Net spin moments per atom of crystals of two elements

For 6 crystals of two elements we have calculated the net spin moments per atom with revTPSS, using VASP, and the results are collected in the following table. All crystal structures were first relaxed with a different method, namely LDA, and then used in these calculations. The mean atomic mass in the table is not a result of the calculations. It follows directly from the formula.

| crystal | mean atomic mass (u) | net moment per atom (μB) |
|---|---|---|
| NiPd (R-3m) | 83 | 0.54 |
| CrCl2 (Pnn2) | 41 | 0.00 |
| MnBi (NiAs type) | 132 | 1.68 |
| NiPt (R-3m) | 127 | 0.52 |
| MnTe (NiAs type) | 91 | 1.09 |
| NiCl2 (rutile) | 43 | 0.00 |

On the whole, the net spin moment per atom is larger where the mean atomic mass is higher. This is a tendency, not a strict law. The tendency does not hold for NiPt and NiPd. Here the crystal with the higher mean atomic mass, NiPt (127 u against 83 u), has the smaller net spin moment per atom: 0.52 μB against 0.54 μB. If we separate the 3 crystals that contain nickel from the rest, the mean net spin moment per atom is 0.35 μB in the first group and 0.92 μB in the second.